The table below lists the volume per atom and shear modulus of 13 crystals of space group R-3m. All values were calculated with CHGNet 0.3.0 using the chgnet package.

| crystal | volume per atom (Å³) | shear modulus (GPa) |
|---|---|---|
| TiTaO4 | 10.02 | 80.0 |
| HfGeO4 | 10.20 | 58.6 |
| Li4Co3RuO8 | 8.61 | 40.9 |
| Mn3Co2O5 | 10.72 | 31.4 |
| NiCu5O8 | 10.23 | 28.1 |
| Co3CuPd4O8 | 10.94 | 26.4 |
| CoCu3Pd4O8 | 11.37 | 25.5 |
| TiCuO2 | 11.59 | 25.4 |
| Pt | 15.72 | 24.7 |
| CdNiO2 | 11.49 | 21.3 |
| Ni3Cu2SbO8 | 10.87 | 18.2 |
| GaP | 21.00 | 16.5 |
| Y2C | 23.71 | 10.2 |

The shear modulus tends to be lower where the volume per atom is larger. Comparison of TiCuO2 with Ni3Cu2SbO8 shows a departure from this pattern. The volume per atom of TiCuO2 is larger (11.59 Å³ compared with 10.87 Å³), whereas its shear modulus is higher (25.4 GPa compared with 18.2 GPa).